The bulk modulus and minimum optical phonon frequency of some crystals that contain sulfur

Below are 10 crystals that contain sulfur. Their bulk modulus and minimum optical phonon frequency come from calculations with PBE in the unnamed plane-wave code.

```
crystal     structure  bulk modulus (GPa)  min. optical phonon at Γ (cm⁻¹)
Ca4NbBiS8        C2/m                42.6                           −212.5
NaLi2Bi3S6       C2/m                40.6                            −28.9
ZrSnS4           Imma                36.0                             10.1
CdHgTeS          P3m1                39.6                             21.9
Zn3HgSe2S2       P3m1                56.2                             23.4
Ti4SeS7           R3m                43.5                             38.4
Sc4Se3S         Pm-3m                86.0                             53.4
GaInS2         P4/mmm                60.9                             54.2
La4Se3S         Pm-3m                71.6                             66.9
Ge4SeS7           R3m                49.1                             74.1
```

Of all the crystals, Ge4SeS7 has the highest minimum optical phonon frequency (74.1 cm⁻¹). Ca4NbBiS8 has the lowest minimum optical phonon frequency (−212.5 cm⁻¹). The minimum optical phonon frequency and the bulk modulus tend to rise together. A crystal with a higher minimum optical phonon frequency usually has a higher bulk modulus too.

Ge4SeS7 does not fit the trend when compared with Sc4Se3S. It has the higher minimum optical phonon frequency of the two (74.1 cm⁻¹ and 53.4 cm⁻¹). However, its bulk modulus is lower (49.1 GPa and 86.0 GPa). The minimum optical phonon frequency of Sc4Se3S (53.4 cm⁻¹) is close to that of GaInS2 (54.2 cm⁻¹). The bulk modulus is not close, though. It is 86.0 GPa for Sc4Se3S and 60.9 GPa for GaInS2. Of the crystals in the table, 5 contain selenium. On average, their minimum optical phonon frequency is 51.2 cm⁻¹. For the remaining ones it is −31.0 cm⁻¹. Some frequencies in the table are negative. These are imaginary frequencies. They show that the structure is not stable in this form.